Calculations with MACE-MPA-0 in MACE 0.3.16 supplied the mean nearest-neighbour distance, maximum zone-centre phonon frequency without LO shift and minimum optical phonon frequency shown for the 12 crystals that contain niobium in this table.

| crystal | structure | mean nearest-neighbour distance (Å) | max. phonon at Γ, no LO shift (cm⁻¹) | min. optical phonon at Γ (cm⁻¹) |
|---|---|---|---|---|
| NbAlO4 | I4_1/a | 1.8370 | 747 | 157 |
| TaNbCrC3 | P3m1 | 2.1550 | 635 | 98 |
| ZrNb5 | P2/m | 2.7965 | 172 | 69 |
| Ta2NbCo9 | R3m | 2.5031 | 267 | 78 |
| Ta2NbSi3Ge3 | C2 | 2.6416 | 330 | 111 |
| YNbBe2Si2 | P-3m1 | 2.3811 | 621 | 155 |
| Ba3Nb2PbO9 | P6_3/mmc | 2.1957 | 767 | −135 |
| TaNbAl2O8 | P2 | 1.9183 | 797 | 125 |
| LiNb2O5 | Cmmm | 2.0794 | 590 | −285 |
| TiNbMo2 | Heusler | 2.7811 | 239 | 160 |
| ZrNbGe2O8 | P-4m2 | 1.9550 | 680 | −103 |
| TiNbAlO6 | P4_2nm | 1.9399 | 808 | −70 |

As a rule, though with exceptions, a crystal whose mean nearest-neighbour distance is larger has a lower maximum zone-centre phonon frequency without LO shift. Not every pair follows it, however. For Ba3Nb2PbO9 the mean nearest-neighbour distance is 2.1957 Å and for LiNb2O5 it is 2.0794 Å, so Ba3Nb2PbO9 has the larger mean nearest-neighbour distance, but its maximum zone-centre phonon frequency without LO shift of 767 cm⁻¹ is higher than the 590 cm⁻¹ found for LiNb2O5. Of the crystals in the table, TiNbAlO6 has the highest maximum zone-centre phonon frequency without LO shift, at 808 cm⁻¹, and ZrNb5 has the lowest, at 172 cm⁻¹.

Negative values in the phonon table stand for imaginary frequencies, which show that the structure is not stable in this form.